**Band gaps of crystals that contain zinc**

The table gives the band gaps calculated for 13 crystals that contain zinc. The calculations were performed with VASP 6.6.1 at the G0W0@r2SCAN level. The structures used here were obtained from a preceding relaxation with r2SCAN. The mean atomic mass in the table is not a result of the calculations but follows directly from the chemical formula.

| crystal | mean atomic mass (u) | band gap (eV) |
|---|---|---|
| ZnSiO3 (R-3) | 28.3 | 6.58 |
| Ca2ZnO3 (P-3m1) | 32.3 | 5.08 |
| MgZn3S4 (P3m1) | 43.6 | 3.82 |
| ZnS (P6_3mc) | 48.7 | 3.65 |
| Cu2ZnSnS4 (I-4) | 54.9 | 0.70 |
| ZnBeSe2 (Pmn2_1) | 58.1 | 3.57 |
| Zn3HgS4 (P3m1) | 65.6 | 1.92 |
| ZnSe (wurtzite) | 72.2 | 2.63 |
| ZnCdSeS (Pmm2) | 72.2 | 2.14 |
| Zn5Te4Se (Cm) | 91.6 | 2.34 |
| ZnTe (wurtzite) | 96.5 | 2.51 |
| ZnHgSe2 (Pmn2_1) | 106.0 | 0.67 |
| ZnCd5Te6 (P3m1) | 116.1 | 1.66 |

The smallest band gap is obtained for ZnHgSe2, with 0.67 eV, and the largest for ZnSiO3, with 6.58 eV. In most cases, the band gap is smaller where the mean atomic mass is higher. Contrary to this tendency, ZnTe has a higher mean atomic mass than Cu2ZnSnS4 (96.5 u against 54.9 u), while its band gap is larger (2.51 eV against 0.70 eV).